The table below lists the density and volume per atom of 16 crystals that contain aluminium, all calculated with r2SCAN in VASP 6.6.1.

| crystal | density (g/cm³) | volume per atom (Å³) |
|---|---|---|
| AlGa3Sb4 (Amm2) | 5.17 | 29.01 |
| NaAlGe (half-Heusler) | 3.25 | 20.88 |
| Al2In2AsN3 (Pm) | 5.40 | 15.40 |
| GaAlP2 (Cm) | 3.23 | 20.37 |
| AlAuSe2 (I-42d) | 6.56 | 24.17 |
| Al6NiCu2Ru3 (Cmmm) | 6.96 | 12.94 |
| Al5Ni3CuIr (P4mm) | 7.64 | 12.32 |
| Al6O (R-3m) | 1.97 | 21.46 |
| Ga3AlAs4 (I-42m) | 4.88 | 22.78 |
| InAlN2 (P4/mmm) | 6.56 | 10.74 |
| Al2Cu (CdI2 type) | 4.56 | 14.26 |
| La3Al (Cu3Au type) | 5.94 | 31.03 |
| AlIn2Sb2As (F222) | 6.46 | 24.65 |
| Al3B3SbN5 (Amm2) | 3.13 | 13.50 |
| Ba3Al2Si2 (Immm) | 3.93 | 31.55 |
| AlCuMo2Se8 (P2) | 6.18 | 20.48 |

Of all the crystals listed, Al5Ni3CuIr has the highest density (7.64 g/cm³) and Al6O the lowest (1.97 g/cm³). Knowing the density of a crystal in this table tells us little about its volume per atom.

Mean atomic mass divided by volume per atom gives the density. Expressed in u and Å³, this quotient must be multiplied by 1.6605 to give g/cm³. By density alone, InAlN2 (6.56 g/cm³) and AlIn2Sb2As (6.46 g/cm³) are hard to tell apart. Their volumes per atom, 10.74 Å³ and 24.65 Å³, are clearly different. Averaged over the 4 crystals that contain copper, the density comes to 6.33 g/cm³. For the remaining crystals the mean is 4.71 g/cm³.